# Table of formation energy, mean nearest-neighbour distance and density for crystals that contain nitrogen

The table lists formation energy, mean nearest-neighbour distance and density for 14 crystals that contain nitrogen. All values were calculated with r2SCAN in the unnamed code.

| crystal | formation energy (eV/atom) | mean nearest-neighbour distance (Å) | density (g/cm³) |
|---|---|---|---|
| ZrHfW2N4 (I-4m2) | -0.8535 | 2.1886 | 13.2 |
| Ge2SiN4 (I-42d) | -0.4688 | 1.7700 | 5.1 |
| Ca3Mg3N4 (C2) | -0.8221 | 2.1591 | 2.7 |
| Ta3Al3N8 (Pm) | -1.1898 | 1.8997 | 6.6 |
| Si5GeN8 (Pm) | -1.0857 | 1.7367 | 3.6 |
| Al3InN4 (Pm-3m) | -0.8028 | 2.1245 | 5.5 |
| Zr3TiN4 (I4/mmm) | -1.8983 | 2.2388 | 6.8 |
| Nb4C3N (Pm-3m) | -0.8002 | 2.2322 | 7.9 |
| Sc2AlGaN4 (Cm) | -1.4132 | 2.1073 | 4.9 |
| Nb6C5N (C2/m) | -0.7858 | 2.1987 | 7.8 |
| ZrTaN2 (Pmma) | -1.5117 | 2.2396 | 11.1 |
| CaCuN (P6_3/mmc) | -0.2876 | 2.2854 | 4.9 |
| HfTi4RuC2N4 (C2) | -1.2850 | 2.0918 | 7.5 |
| YSc2In2N5 (R-3m) | -1.2067 | 2.3090 | 6.4 |

The formation energy is highest for CaCuN (-0.2876 eV/atom). It is lowest for Zr3TiN4 (-1.8983 eV/atom). The formation energy does not follow the density in any clear way here. The mean formation energy is -1.4212 eV/atom for crystals that contain zirconium. There are 3 of them. The remaining crystals average -0.9225 eV/atom.